A table of calculated formation energy and effective hole mass for crystals of space group P-6m2

Calculations with r2SCAN in GPAW gave the formation energy and effective hole mass for 8 crystals of space group P-6m2, which are tabulated below.

| crystal | formation energy (eV/atom) | hole mass (mₑ) |
|---|---|---|
| SiGe | 0.03 | 0.18 |
| BaLiSb | -1.09 | 0.22 |
| HgPb5S6 | -0.49 | 0.27 |
| Mg4As2Se | -0.78 | 0.53 |
| Sr3Te2Se | -2.06 | 0.59 |
| InAlN2 | -0.45 | 0.60 |
| Sc2ZnGeO6 | -2.65 | 1.07 |
| CsCa4AsO3 | -2.07 | 2.15 |

The extremes of the effective hole mass were 2.15 mₑ for CsCa4AsO3 and 0.18 mₑ for SiGe. The effective hole mass tended to fall as the formation energy rose. The comparison of InAlN2 with BaLiSb ran counter to this: a formation energy of -0.45 eV/atom against -1.09 eV/atom came with an effective hole mass of 0.60 mₑ against 0.22 mₑ, so the effective hole mass of InAlN2 was larger. For Sr3Te2Se and CsCa4AsO3, the formation energy was almost equal (-2.06 eV/atom against -2.07 eV/atom), whereas the effective hole mass differed clearly (0.59 mₑ against 2.15 mₑ).